### Density and volume per atom for a set of crystals that contain bromine

The density and volume per atom in the following table were computed in UPET with PET-OMat-S, for 11 crystals that contain bromine.

\begin{tabular}{lrrr}
\hline
crystal & structure & density (g/cm³) & volume per atom (Å³) \\
\hline
Cs2InBiBrCl5 & I4mm & 3.57 & 39.36 \\
Cs2NaYBr6 & Fm-3m & 3.74 & 38.04 \\
CsGeBr3 & Pnma & 4.06 & 36.44 \\
KSn2Br5 & I4/mcm & 4.14 & 33.89 \\
RbCdBr3 & cubic perovskite & 4.17 & 34.82 \\
Cs2TlBiBr6 & Fm-3m & 4.33 & 44.39 \\
NaCuBr2 & R-3m & 4.44 & 23.01 \\
RbTaBr3 & P6\_3/mmc & 5.32 & 31.60 \\
TlBr & rock salt & 6.08 & 38.82 \\
Pb2SbBr & P3m1 & 6.45 & 39.65 \\
CuAuBr2 & P3m1 & 6.65 & 26.25 \\
\hline
\end{tabular}

The density ranges from 3.57 g/cm³ for Cs2InBiBrCl5 to 6.65 g/cm³ for CuAuBr2. Knowing the density of one of these crystals doesn't tell you much about its volume per atom. To get the density, divide the mean atomic mass by the volume per atom. If the mass is in u and the volume in Å³, a factor of 1.6605 converts the result to g/cm³. On average, the density is 3.92 g/cm³ for the 4 crystals that contain caesium and 5.32 g/cm³ for the remaining ones.